# Films with (100) faces: calculated work function and density of states near the Fermi level

The following values of work function and density of states near the Fermi level were obtained from LDA calculations in GPAW 26.7.0 for 14 films with (100) faces. The structures entering these calculations were taken from an earlier relaxation with PBE.

```
crystal        crystal structure    film  work function (eV)  DOS within 0.2 eV of the Fermi level (states/eV per atom)
Pd2SiGe(100)              Pmn2_1   6.9 Å                4.83                                                       0.36
AlCu3(100)                  Pmmn   4.2 Å                4.72                                                       0.38
HfPtSi2(100)              Pmn2_1   8.2 Å                4.50                                                       0.40
NiSi(100)                   Pnma  10.3 Å                5.04                                                       0.41
Pt2SiGe(100)              Pmn2_1   5.5 Å                5.09                                                       0.46
NiGe(100)                   Pnma  10.8 Å                4.90                                                       0.46
CoCuSi2(100)              Pmn2_1  12.0 Å                4.95                                                       0.47
TiTaSi4(100)                Amm2   7.1 Å                4.86                                                       0.48
AlNiPtAs(100)             Pmn2_1   7.4 Å                4.97                                                       0.50
Ga5Mo2(100)               P4/mbm  13.7 Å                4.79                                                       0.56
TiPtSi2(100)              Pmn2_1   7.1 Å                4.07                                                       0.63
TiSi(100)                   Cmmm   7.3 Å                4.14                                                       0.74
TiPtSiGe(100)             Pmn2_1   5.5 Å                4.62                                                       0.84
AuPd(100)                 P4/nmm   4.3 Å                5.34                                                       1.08
```

Of all crystals listed, AuPd(100) has the largest work function (5.34 eV), while TiPtSi2(100) has the smallest (4.07 eV). The work function and the density of states near the Fermi level show no clear relation in this table. Averaged over the 4 crystals that contain titanium, the work function is 4.42 eV. For the remaining crystals the mean is 4.91 eV.